# Computed longitudinal speed of sound and phonon-limited resistivity at 300 K, crystals that contain titanium

Below are longitudinal speed of sound and phonon-limited resistivity at 300 K of 11 crystals that contain titanium. All values come from PBEsol calculations run in the unnamed plane-wave code.

| crystal | structure | longitudinal speed of sound (km/s) | resistivity from phonons at 300 K (μΩ cm) |
|---|---|---|---|
| HfTi2C3 | Immm | 7.90 | 15.8 |
| ZrHfTi2N4 | Pmm2 | 7.60 | 17.4 |
| TiNbAl4 | Amm2 | 7.43 | 16.7 |
| TiMoSi | Fmmm | 7.41 | 47.3 |
| Li2TiAl | Heusler | 7.07 | 47.7 |
| Ti5Al4Cu | P4/mmm | 6.97 | 23.7 |
| ZrHf2TiN4 | P4mm | 6.95 | 20.1 |
| Ti2TaAl5 | P4/mmm | 6.58 | 20.8 |
| TiMo3 | Pm-3n | 6.01 | 40.0 |
| TiTaGe2 | P4mm | 5.20 | 17.9 |
| Ti3W5 | Im-3m | 4.74 | 15.9 |

No clear link between the longitudinal speed of sound and the phonon-limited resistivity at 300 K is visible here. Of all entries, HfTi2C3 has the highest longitudinal speed of sound at 7.90 km/s, while Ti3W5 has the lowest at 4.74 km/s. With almost equal longitudinal speed of sound, 7.07 km/s for Li2TiAl and 6.95 km/s for ZrHf2TiN4, the two still differ clearly in phonon-limited resistivity at 300 K, at 47.7 μΩ cm and 20.1 μΩ cm.